# Computed Debye temperature and volume per atom across crystals that contain aluminium

This table contains 8 crystals that contain aluminium and their Debye temperature and volume per atom, each calculated with SevenNet-0 in SevenNet 0.13.0.

```
crystal,structure,elastic Debye temperature (K),volume per atom (Å³)
Al2PN,P3m1,482.06,14.900
AlGaIn2S6,P-6m2,267.33,21.564
AlAu2PbO4,P-3m1,231.40,14.260
ScAlN2,P4/mmm,899.67,10.129
Al3InSb2P2,R3m,256.81,26.836
Ga3AlN4,Pm-3m,644.57,9.387
AlGaB2N4,P3m1,842.77,8.475
ScAl3N4,Pm-3m,1010.42,9.294
```

The volume per atom ranges from 8.475 Å³ for AlGaB2N4 to 26.836 Å³ for Al3InSb2P2. Crystals with a higher Debye temperature tend to have a smaller volume per atom. The tendency does not hold for AlGaIn2S6 and AlAu2PbO4. The Debye temperature of AlGaIn2S6 is higher, 267.33 K against 231.40 K, but its volume per atom, 21.564 Å³, is larger than that of AlAu2PbO4, 14.260 Å³. Averaged over the 5 crystals that contain nitrogen, the volume per atom is 10.437 Å³, against 20.887 Å³ for the rest.